The density and Young's modulus shown here were calculated for 9 crystals that contain germanium with tblite at the GFN1-xTB level. The mean atomic mass needs no calculation, since it follows from each formula.

| crystal | structure | density (g/cm³) | mean atomic mass (u) | Young's modulus (GPa) |
|---|---|---|---|---|
| SiGeC14 | Imm2 | 3.9 | 16.80 | 632.38 |
| Si9GePb2C12 | P3m1 | 5.1 | 36.83 | 289.46 |
| GeC | R-3m | 5.4 | 42.32 | 230.93 |
| Si4Ge3Sn | Fmm2 | 3.9 | 56.12 | 93.97 |
| Ge9Sn2C | Cm | 5.6 | 75.26 | 83.83 |
| Ge3C | P-3m1 | 5.1 | 57.48 | 82.64 |
| Ge9Pb | Imm2 | 5.6 | 86.09 | 74.94 |
| SiGe3Sn2 | Cmc2_1 | 5.1 | 80.57 | 71.77 |
| GeSn | Pmma | 5.6 | 95.67 | 56.83 |

The highest Young's modulus belongs to SiGeC14 with 632.38 GPa, the lowest Young's modulus to GeSn with 56.83 GPa. A higher mean atomic mass tends to come with a lower Young's modulus. Ge9Sn2C and Ge3C go against this. Ge9Sn2C has the higher mean atomic mass (75.26 u against 57.48 u), yet its Young's modulus, 83.83 GPa, is higher than that of Ge3C, 82.64 GPa.